### Calculated elastic constant C33 and bulk modulus of crystals that contain oxygen

For 16 crystals that contain oxygen, the elastic constant C33 and bulk modulus were calculated with SevenNet-0, using SevenNet 0.13.0, and are collected in the table that follows.

```
crystal	structure	C33 (GPa)	bulk modulus (GPa)
GaBiO4	P3_121	51	19.56
Rb3CuO2	R-3c	50	23.29
SrLi2MgP2O8	P-3	136	85.17
ZrTiGe2O6	R3m	108	90.31
MgZn2Cd3O6	P3m1	167	103.08
Ca2ZnCdO4	P4/mmm	196	114.69
In2O3	R-3	145	116.63
LiTi2InO6	R3	174	120.72
KLaSn2O6	P4/mmm	256	138.22
Sc2FeRuO6	R3	182	146.74
BaHfSnPbO6	P4/mmm	284	152.76
BaCaHf2O6	P4/mmm	320	164.47
HfZn2SnO6	R3	232	172.69
HfO2	I4_1/amd	215	174.40
ScAlO3	R3m	297	188.90
HfNbSi2O8	I-4	302	223.73
```

The bulk modulus ranges from 19.56 GPa for GaBiO4 to 223.73 GPa for HfNbSi2O8. On the whole, crystals with a higher elastic constant C33 also have a higher bulk modulus. The tendency does not hold in every case. Compare BaHfSnPbO6 and HfO2: the former has the higher elastic constant C33 (284 GPa against 215 GPa), but its bulk modulus is lower (152.76 GPa against 174.40 GPa). The mean bulk modulus is 177.61 GPa among the 5 crystals that contain hafnium and 104.30 GPa among the rest.